Table of ionisation energy, electron affinity and band gap for films that contain tellurium

This table collects our HSEsol results for the ionisation energy, electron affinity and band gap of 12 films that contain tellurium. We run all calculations in VASP. A relaxation with PBEsol provides the crystal structures for these calculations.

| crystal | crystal structure | film | ionisation energy (eV) | electron affinity (eV) | band gap (eV) |
|---|---|---|---|---|---|
| MgZnTe2(11-20) | R3m | 4.4 Å | 6.2 | 2.8 | 3.406 |
| HgCdTe2(100) | Pmn2_1 | 4.6 Å | 5.9 | 3.3 | 2.601 |
| SrTe(110) | rock salt | 11.7 Å | 4.6 | 2.5 | 2.074 |
| Cs2RbIn3Te6(101) | – | 8 Å, Cs at the surface | 5.0 | 2.9 | 2.035 |
| CdHgTeSe(11-20) | R3m | 6.7 Å | 5.7 | 3.9 | 1.810 |
| RbHfAgTe3(010) | P2_1/m | 8.3 Å | 5.2 | 3.3 | 1.808 |
| HgTe(110) | zinc blende | 6.9 Å | 5.3 | 4.0 | 1.377 |
| ScInTeS(11-20) | – | 7 Å, Te at the surface | 5.0 | 3.7 | 1.369 |
| Hg2TeSe(11-20) | R3m | 9.0 Å | 5.6 | 4.4 | 1.175 |
| PbTe(001) | rock salt | 9.7 Å | 4.9 | 3.7 | 1.171 |
| Ge3TeSeS(010) | Cm | 9.9 Å | 5.0 | 4.1 | 0.910 |
| Sn2Sb2Te5(010) | Cm | 12.4 Å | 4.9 | 4.0 | 0.837 |

The band gap tends to fall as the electron affinity rises: where the electron affinity is larger, the band gap is mostly smaller. HgTe(110) and PbTe(001) go against this tendency. The electron affinity of HgTe(110) is larger (4.0 eV against 3.7 eV), yet its band gap is larger (1.377 eV against 1.171 eV). The band gap is largest for MgZnTe2(11-20), at 3.406 eV, and smallest for Sn2Sb2Te5(010), at 0.837 eV.